# Crystals of space group Pmmm that contain oxygen: volume per atom, lattice parameter c and lattice parameter b

The following 6 crystals of space group Pmmm that contain oxygen are listed with their volume per atom, lattice parameter c and lattice parameter b, as calculated with PBE+D3 in the program CP2K 2026.2. The mean atomic mass requires no calculation beyond the formula, so it is not a computed result.

| crystal | volume per atom (Å³) | c (Å) | mean atomic mass (u) | b (Å) |
|---|---|---|---|---|
| SiGeO4 | 8.879 | 6.171 | 27.5 | 6.154 |
| Si2GeSnO8 | 9.523 | 6.347 | 31.3 | 6.217 |
| SiGe2SnO8 | 10.054 | 6.445 | 35.0 | 6.323 |
| Li2SiPbO4 | 10.764 | 7.224 | 39.1 | 4.252 |
| Te3O4 | 22.810 | 8.783 | 63.8 | 6.497 |
| Ag2SiPbO4 | 12.876 | 7.994 | 64.4 | 4.596 |

The order of the crystals by volume per atom matches their order by lattice parameter c without exception.

Some of the crystals considered here exist only on paper, and calculations like these do not show whether all of them can be made.